The table holds calculated volume per atom and density. It covers 11 crystals that contain indium. The calculations used PBEsol+D3(BJ) in VASP. The mass column needs no calculation. The formula fixes it.

\begin{tabular}{lrrrr}
\hline
crystal & structure & volume per atom (Å³) & mean atomic mass (u) & density (g/cm³) \\
\hline
In3As & Cu3Au type & 22.86 & 104.8 & 7.6 \\
InSe & C2/m & 23.86 & 96.9 & 6.7 \\
InSe & P6\_3/mmc & 27.65 & 96.9 & 5.8 \\
Cs2InAgCl6 & Fm-3m & 26.97 & 70.1 & 4.3 \\
In3Sb & Cu3Au type & 24.98 & 116.6 & 7.7 \\
In3Bi & Cu3Au type & 26.22 & 138.4 & 8.8 \\
InSb3 & Cu3Au type & 25.12 & 120.0 & 7.9 \\
In3Cd & Fm-3m & 23.48 & 114.2 & 8.1 \\
In2Sb & P6\_3/mmc & 24.89 & 117.1 & 7.8 \\
Na3In & Fm-3m & 26.54 & 45.9 & 2.9 \\
InTe & rock salt & 28.05 & 121.2 & 7.2 \\
\hline
\end{tabular}

- There is a positive tendency. Where the mean atomic mass is higher, the density is mostly higher too.
- An exception: InTe has a higher mean atomic mass than In3Cd (121.2 u against 114.2 u). Its density is lower all the same (7.2 g/cm³ against 8.1 g/cm³).
- Why is InTe less dense than In3Cd despite its heavier atoms? The volume per atom of InTe is 28.05 Å³. For In3Cd it is 23.48 Å³. Density equals mean atomic mass divided by volume per atom, and the volume difference outweighs the mass difference.
- The density ranges from 2.9 g/cm³ for Na3In to 8.8 g/cm³ for In3Bi.
- One element moves down its group in the series In3As 7.6 g/cm³, In3Sb 7.7 g/cm³, In3Bi 8.8 g/cm³. The density increases at every step.